Poisson's ratio, transverse speed of sound and lattice parameter a of crystals of space group Pmm2 that contain phosphorus, calculated values

This brief covers 8 crystals of space group Pmm2 that contain phosphorus. Their Poisson's ratio, transverse speed of sound and lattice parameter a, as listed in the table, were calculated with PET-OMat-S in UPET 0.3.1.

| crystal | Poisson's ratio | transverse speed of sound (km/s) | a (Å) |
|---|---|---|---|
| AlGa3P3N | 0.24 | 3.8 | 3.702 |
| AlGaInP3 | 0.26 | 3.3 | 3.992 |
| AlGaIn2As2P2 | 0.27 | 2.8 | 4.109 |
| In4Sb2PN | 0.33 | 1.9 | 4.236 |
| ZnPbSbP | 0.30 | 1.8 | 4.333 |
| MgCdPCl | 0.30 | 2.1 | 4.375 |
| CaCdPCl | 0.26 | 2.4 | 4.432 |
| SrCdPCl | 0.31 | 1.9 | 4.836 |

- The table shows transverse speed of sound and lattice parameter a moving in opposite directions: where the transverse speed of sound is higher, the lattice parameter a is mostly smaller.
- The tendency does not hold for CaCdPCl and In4Sb2PN. Although CaCdPCl has a higher transverse speed of sound (2.4 km/s, against 1.9 km/s for In4Sb2PN), its lattice parameter a of 4.432 Å is larger than the 4.236 Å of In4Sb2PN.
- The group series MgCdPCl 4.375 Å, CaCdPCl 4.432 Å, SrCdPCl 4.836 Å shows a steady increase in lattice parameter a from each member to the next.
- Of the crystals listed, 3 contain gallium. Their mean lattice parameter a is 3.934 Å, while that of the others is 4.442 Å.
- Of all entries, the lattice parameter a is largest for SrCdPCl, at 4.836 Å, and smallest for AlGa3P3N, at 3.702 Å.